Below, 9 crystals that contain nickel with their Fermi velocity and mean nearest-neighbour distance, each value calculated at the PBE level in CP2K 2026.2.

```
crystal   structure  mean Fermi velocity (×10⁵ m/s)  mean nearest-neighbour distance (Å)
NiPtGe        I-4m2                           8.106                                2.489
NiGe           Pmmn                           5.533                                2.385
NiAu3    Cu3Au type                           4.663                                2.839
NiWMo2         Cmm2                           4.527                                2.587
NiSe      NiAs type                           3.870                                2.513
LiNi      CsCl type                           3.493                                2.443
HfNbNi2      P4/mmm                           3.313                                2.703
NiCu2Ir          Cm                           2.304                                2.519
Ni3Si    Cu3Au type                           1.628                                2.485
```

There is no discernible trend of mean nearest-neighbour distance with Fermi velocity among these entries. The Fermi velocity of NiPtGe is the highest in the set (8.106 ×10⁵ m/s), and that of Ni3Si is the lowest (1.628 ×10⁵ m/s).